## Computed volumes per atom of selected crystals of two elements

For 6 crystals of two elements, the volumes per atom given here were calculated with PBE, using the unnamed code. While the other quantities are calculated, the mean atomic mass is fixed by the chemical formula.

| crystal | structure | volume per atom (Å³) | mean atomic mass (u) |
|---|---|---|---|
| Al5P2 | C2/c | 17.4 | 28.1 |
| HfC5 | P4/mmm | 13.7 | 39.8 |
| Be2Sb | P6/mmm | 14.5 | 46.6 |
| Ge4P | F-43m | 22.8 | 64.3 |
| AsTe2 | CdI2 type | 28.2 | 110.0 |
| Hf3F2 | P6/mmm | 22.4 | 114.7 |

Among the crystals listed, AsTe2 has the largest volume per atom, at 28.2 Å³, and HfC5 the smallest, at 13.7 Å³. For most pairs of crystals in the table, the one with the larger volume per atom also has the higher mean atomic mass. The tendency does not hold for Al5P2 and HfC5. With a volume per atom of 17.4 Å³, Al5P2 exceeds HfC5 (13.7 Å³) in this respect, but its mean atomic mass of 28.1 u is lower than that of HfC5, which is 39.8 u.